## Films that contain calcium: work function and density of states near the Fermi level

Below are work function and density of states near the Fermi level of 8 films that contain calcium. All values come from PBE+D4 calculations in CP2K. Structural relaxation preceded these calculations and was done with PBEsol.

```
crystal              crystal structure                     film  work function (eV)  DOS within 0.2 eV of the Fermi level (states/eV per atom)
Ca3Al5Cd2Si5(11-20)                  –  10 Å, Cd at the surface                4.75                                                      0.464
CaAlSi(11-20)                        –  10 Å, Ca at the surface                4.36                                                      0.441
CaSi2(11-20)                 CdI2 type                    3.9 Å                4.27                                                      0.345
Sr2Ca3Al5Si5(11-20)                  –  10 Å, Sr at the surface                3.89                                                      0.432
Ba2Ca3Al5Si5(11-20)                  –  10 Å, Ba at the surface                3.20                                                      0.451
CaLaCd2(110)                   Heusler                    5.4 Å                3.12                                                      0.698
Ca2GaSb(010)                      Amm2                    4.6 Å                3.00                                                      0.918
CaN2(100)                       I4/mmm                    7.1 Å                2.50                                                      0.406
```

Ca2GaSb(010) has the highest density of states near the Fermi level in the table, 0.918 states/eV per atom. The lowest density of states near the Fermi level, 0.345 states/eV per atom, belongs to CaSi2(11-20). In this set, the density of states near the Fermi level does not follow the work function in any clear way. Of the crystals listed, 5 contain silicon. Their mean density of states near the Fermi level is 0.427 states/eV per atom, compared with 0.674 states/eV per atom for the others.